This table holds calculated Young's modulus and volume per atom for 10 crystals that contain magnesium. The calculations were done in SevenNet 0.13.0 at the SevenNet-l3i5 level. The mean atomic mass column needs no calculation, since it follows from the formula alone.

```
crystal,structure,Young's modulus (GPa),mean atomic mass (u),volume per atom (Å³)
MgZnPI,Pc,31.32,62,28.28
Mg2ZnCdSe4,P4/mmm,78.90,68,21.44
Mg2ZnCdSe4,C2/m,46.33,68,21.32
Mg2AgAu,P4/mmm,32.18,88,18.28
Mg4AgAu3,Im-3m,29.18,100,18.18
SrMg2CO,P3m1,90.49,33,16.00
Mg2SO4,P2/c,44.68,21,15.71
MgZn3Ge4O12,C2,86.89,35,12.31
Mg3ZnF8,Imm2,117.00,24,11.54
MgAl2O4,spinel,241.95,20,9.74
```

There is a tendency for the Young's modulus to be lower when the mean atomic mass is higher. Compare MgZn3Ge4O12 with Mg2SO4. The mean atomic mass of MgZn3Ge4O12 is higher (35 u against 21 u), while its Young's modulus is higher (86.89 GPa against 44.68 GPa), contrary to the tendency. No crystal in the table exceeds the Young's modulus of MgAl2O4, which is 241.95 GPa, and none falls below that of Mg4AgAu3, which is 29.18 GPa. The 4 crystals that contain oxygen have a mean Young's modulus of 116.00 GPa. For the others, the mean is 55.82 GPa. These calculations say nothing about whether all of the crystals can be made, and several of them exist only on paper.